**Computed elastic constant C33, elastic constant C13, elastic constant C44 and bulk modulus for crystals of two elements**

The values in this table come from rev-vdW-DF2 calculations in VASP 6.6.1 and cover the elastic constant C33, elastic constant C13, elastic constant C44 and bulk modulus of 14 crystals of two elements.

```
crystal  structure  C33 (GPa)  C13 (GPa)  C44 (GPa)  bulk modulus (GPa)
InN       wurtzite     212.99         81       45.3                 127
CdSe     NiAs type     109.92         48        6.3                  65
CdO       wurtzite     101.79         85       16.4                  97
HgO         P3_221      66.27         28       12.9                  37
WO2            R3m      54.82         13       12.3                 109
TaS2     CdI2 type      52.33         13       18.2                  49
VS2      CdI2 type      48.27         18       19.7                  51
TiS2        P6_3mc      41.11         13        7.5                  39
HfTe2    CdI2 type      40.81         12       17.3                  29
SiS2      P4_2/nmc      30.51         11       12.9                  36
HO        P4_12_12      29.60         10       12.8                  23
FeBr2    CdI2 type      28.18         10        6.3                  24
SnSe        P6_3mc      27.98         14       13.7                  28
HSe       P4_12_12      18.66          9       12.2                  12
```

The highest bulk modulus belongs to InN (127 GPa), the lowest to HSe (12 GPa). Ranking the crystals by elastic constant C33 and by bulk modulus gives broadly similar orders, with a higher elastic constant C33 usually meaning a higher bulk modulus. HgO departs from this tendency: its elastic constant C33 is higher than that of VS2 (66.27 GPa against 48.27 GPa), yet its bulk modulus is lower (37 GPa against 51 GPa). The comparison of CdSe with WO2 gives another counterexample. Although CdSe has the higher elastic constant C33 of the two (109.92 GPa against 54.82 GPa), its bulk modulus is lower than that of WO2, at 65 GPa against 109 GPa.